**Calculated density of states near the Fermi level and mean nearest-neighbour distance for crystals that contain germanium**

Listed below are 11 crystals that contain germanium with their density of states near the Fermi level and mean nearest-neighbour distance. All values were calculated with PBE in GPAW.

```
crystal      structure  DOS within 0.2 eV of the Fermi level (states/eV per atom)  mean nearest-neighbour distance (Å)
Zn3Ge           I4/mmm                                                       0.34                                 2.84
Ge2Sn3          P4/mbm                                                       0.49                                 3.04
Ge7Sn3              Cm                                                       0.08                                 2.56
TiNi2Ge           Pmmn                                                       0.52                                 2.50
NbGeSnC           P3m1                                                       0.67                                 2.23
W2MoSi3Ge3          Cm                                                       0.15                                 2.63
Na6GeTe          P-6m2                                                       0.25                                 2.98
Ti3CoPd2Ge3       Amm2                                                       0.78                                 2.50
NbGe2           P6_222                                                       0.42                                 2.69
CuGePF          P4/mmm                                                       0.17                                 2.24
LuIn2Ge         P4/mmm                                                       0.40                                 3.05
```

No clear relation between the mean nearest-neighbour distance and the density of states near the Fermi level can be seen in this table. For NbGeSnC and CuGePF, the mean nearest-neighbour distance is nearly the same, 2.23 Å against 2.24 Å. Their densities of states near the Fermi level, however, are clearly different, 0.67 states/eV per atom against 0.17 states/eV per atom. The density of states near the Fermi level ranges from 0.08 states/eV per atom for Ge7Sn3 to 0.78 states/eV per atom for Ti3CoPd2Ge3.